## Table of ionisation energy, electron affinity and band gap for films with (100) faces that contain oxygen

Listed below are the calculated ionisation energy, electron affinity and band gap of 10 films with (100) faces that contain oxygen. The calculations were done with PBEsol in VASP. The geometries entering these calculations come from a prior relaxation with PBE.

| crystal | crystal structure | film | ionisation energy (eV) | electron affinity (eV) | band gap (eV) |
|---|---|---|---|---|---|
| Sr2RuMoO6(100) | I4/m | 11.2 Å | 4.080 | 3.93 | 0.2 |
| TiSiO4(100) | Cmmm | 9.4 Å | 7.476 | 6.88 | 0.6 |
| Mg2Ti3O8(100) | C2/m | 14.6 Å | 5.826 | 3.27 | 2.6 |
| SiGeO4(100) | Cmmm | 6.1 Å | 8.223 | 5.31 | 2.9 |
| LaVO4(100) | I4_1/amd | 7.5 Å | 7.026 | 3.93 | 3.1 |
| LiSiNO(100) | Pca2_1 | 10.5 Å | 6.017 | 2.49 | 3.5 |
| ZrO2(100) | P4_2/nmc | 3.6 Å | 6.311 | 2.76 | 3.6 |
| ZrTiO4(100) | Pmn2_1 | 7.9 Å | 7.374 | 3.65 | 3.7 |
| HfO2(100) | P4_2/nmc | 10.8 Å | 5.954 | 2.14 | 3.8 |
| SiO2(100) | Pna2_1 | 5.1 Å | 8.433 | 2.85 | 5.6 |

In most cases, a larger electron affinity goes together with a smaller band gap. The trend does not hold for LaVO4(100) and Mg2Ti3O8(100). Although LaVO4(100) has the larger electron affinity of the two (3.93 eV against 3.27 eV), its band gap is larger than that of Mg2Ti3O8(100) (3.1 eV against 2.6 eV). The comparison of ZrTiO4(100) with LiSiNO(100) gives a further counterexample. The electron affinity is larger for ZrTiO4(100) (3.65 eV) than for LiSiNO(100) (2.49 eV), while the band gap is larger for ZrTiO4(100) (3.7 eV) than for LiSiNO(100) (3.5 eV).